**Calculated density of states near the Fermi level and Fermi velocity of crystals that contain nitrogen**

Calculated with AM05 in ABINIT, the density of states near the Fermi level and Fermi velocity of 9 crystals that contain nitrogen are collected in the table below. Structures used here come from an earlier relaxation with PBE. Unlike the other columns, the mean atomic mass comes from the formula rather than from the calculations.

| crystal | structure | mean atomic mass (u) | DOS within 0.2 eV of the Fermi level (states/eV per atom) | mean Fermi velocity (×10⁵ m/s) |
|---|---|---|---|---|
| TcN | rock salt | 55.5 | 1.04 | 4.137 |
| TcN | NiAs type | 55.5 | 0.65 | 5.484 |
| TcN | zinc blende | 55.5 | 0.64 | 2.477 |
| SrN2 | I4/mmm | 38.5 | 0.52 | 5.043 |
| CaN2 | I4/mmm | 22.7 | 0.45 | 5.376 |
| NbRuN2 | P3m1 | 55.5 | 0.42 | 5.064 |
| TaNbN2 | P3m1 | 75.5 | 0.25 | 3.294 |
| B2SbN | R3m | 39.3 | 0.20 | 4.203 |
| AlGaAsN | Pmm2 | 46.4 | 0.16 | 4.701 |

Among these crystals, TcN (rock salt) has the highest density of states near the Fermi level, at 1.04 states/eV per atom, while AlGaAsN has the lowest, at 0.16 states/eV per atom. For these crystals, knowing the density of states near the Fermi level says little about the mean atomic mass. Of the entries, 3 contain technetium, and their mean density of states near the Fermi level is 0.78 states/eV per atom, compared with 0.33 states/eV per atom for the remaining crystals.